# Crystals of space group Fm-3m: volume per atom and density

The table lists 9 crystals of space group Fm-3m with their volume per atom and density, calculated with PBE in VASP. The mean atomic mass requires no calculation beyond the formula.

```
crystal  volume per atom (Å³)  mean atomic mass (u)  density (g/cm³)
GaB12                     8.1                    15             3.16
Be7Br                    10.7                    18             2.79
Li6Ru                    16.4                    20             2.06
BeS3                     14.1                    26             3.11
BaZn2H6                  12.9                    30             3.92
GaS3                     16.6                    41             4.16
Pr3B                     25.6                   108             7.04
BiSe3                    23.3                   111             7.94
W3Ge                     15.8                   156            16.37
```

The mean atomic mass and the volume per atom tend to increase together. An exception is BaZn2H6: its mean atomic mass is higher than that of Li6Ru (30 u against 20 u), yet its volume per atom is smaller (12.9 Å³ against 16.4 Å³).

The tendency is also not followed by W3Ge when compared with GaS3. Although a higher mean atomic mass is recorded for W3Ge (156 u, against 41 u for GaS3), its volume per atom of 15.8 Å³ is smaller than that of GaS3, which is 16.6 Å³. The volume per atom of Pr3B, 25.6 Å³, is the largest volume per atom in the table. At the other end stands GaB12 with 8.1 Å³.